The table below lists the density, mean nearest-neighbour distance and Fermi velocity of 9 crystals of space group R3m, all calculated with PBE in VASP.

```
crystal   density (g/cm³)  mean nearest-neighbour distance (Å)  mean Fermi velocity (×10⁵ m/s)
SnPbBiSb              7.9                                3.209                           6.479
HgSnBiAs              7.1                                2.767                           4.321
MgIrSb2               6.4                                2.609                           5.150
Ga2BiP                5.9                                2.491                           4.452
HfNbSiC               8.7                                2.355                           3.468
TiTaVC                8.7                                2.316                           2.652
ZrNbCN                7.4                                2.251                           6.510
TiTaCN               10.1                                2.170                           6.554
Al2AsN                3.6                                2.065                           4.499
```

At the top end of the mean nearest-neighbour distance range sits SnPbBiSb with 3.209 Å, and at the bottom end sits Al2AsN with 2.065 Å. For these crystals, Fermi velocity and mean nearest-neighbour distance do not follow each other in any clear way. SnPbBiSb and ZrNbCN have nearly the same Fermi velocity (6.479 ×10⁵ m/s and 6.510 ×10⁵ m/s), but their mean nearest-neighbour distance differs clearly: 3.209 Å against 2.251 Å.